Calculations with SevenNet-l3i5 in SevenNet supplied the elastic constant C13, longitudinal speed of sound and shear modulus shown here for 14 crystals that contain nickel.

```json
[
  {"crystal": "Fe3Co2Ni (P-3m1)", "C13 (GPa)": -9.61, "longitudinal speed of sound (km/s)": 4.18, "shear modulus (GPa)": 50},
  {"crystal": "InNi3Sn2 (P6/mmm)", "C13 (GPa)": 75.69, "longitudinal speed of sound (km/s)": 4.34, "shear modulus (GPa)": 35},
  {"crystal": "MnNiTe2 (R-3m)", "C13 (GPa)": 79.41, "longitudinal speed of sound (km/s)": 4.18, "shear modulus (GPa)": 29},
  {"crystal": "MnFeCo3Ni3 (P4mm)", "C13 (GPa)": 102.52, "longitudinal speed of sound (km/s)": 5.20, "shear modulus (GPa)": 80},
  {"crystal": "NiCu2Ir (P4mm)", "C13 (GPa)": 126.37, "longitudinal speed of sound (km/s)": 4.23, "shear modulus (GPa)": 57},
  {"crystal": "VFeNi3Pd3 (P-4m2)", "C13 (GPa)": 129.74, "longitudinal speed of sound (km/s)": 4.98, "shear modulus (GPa)": 61},
  {"crystal": "ThNi2P2 (P4/nmm)", "C13 (GPa)": 136.07, "longitudinal speed of sound (km/s)": 5.26, "shear modulus (GPa)": 57},
  {"crystal": "Ni2Pd (P-6m2)", "C13 (GPa)": 136.85, "longitudinal speed of sound (km/s)": 5.28, "shear modulus (GPa)": 61},
  {"crystal": "Al2NiRu (P4/mmm)", "C13 (GPa)": 139.96, "longitudinal speed of sound (km/s)": 5.79, "shear modulus (GPa)": 41},
  {"crystal": "Al4CoNiRh2 (I4mm)", "C13 (GPa)": 156.74, "longitudinal speed of sound (km/s)": 5.96, "shear modulus (GPa)": 52},
  {"crystal": "Al3NiRhRu (P4mm)", "C13 (GPa)": 159.63, "longitudinal speed of sound (km/s)": 6.14, "shear modulus (GPa)": 55},
  {"crystal": "CoNiPt2 (I-4m2)", "C13 (GPa)": 207.16, "longitudinal speed of sound (km/s)": 4.63, "shear modulus (GPa)": 75},
  {"crystal": "Co2NiCu (I4/mmm)", "C13 (GPa)": 208.37, "longitudinal speed of sound (km/s)": 6.26, "shear modulus (GPa)": 84},
  {"crystal": "Ni3Os (I4/mmm)", "C13 (GPa)": 280.66, "longitudinal speed of sound (km/s)": 5.98, "shear modulus (GPa)": 102}
]
```

Among all entries, Ni3Os shows the highest elastic constant C13 (280.66 GPa) and Fe3Co2Ni the lowest (−9.61 GPa). As a rule, though not always, the entries with a higher elastic constant C13 also show a higher longitudinal speed of sound.

CoNiPt2 and Ni2Pd run against this tendency: CoNiPt2 has the higher elastic constant C13 of the two (207.16 GPa against 136.85 GPa), yet its longitudinal speed of sound is lower (4.63 km/s against 5.28 km/s). CoNiPt2 and Co2NiCu have nearly the same elastic constant C13 (207.16 GPa and 208.37 GPa) but clearly different longitudinal speed of sound: 4.63 km/s against 6.26 km/s. Of the entries, 3 contain iron. Their mean elastic constant C13 is 74.22 GPa, against 155.17 GPa for the remainder.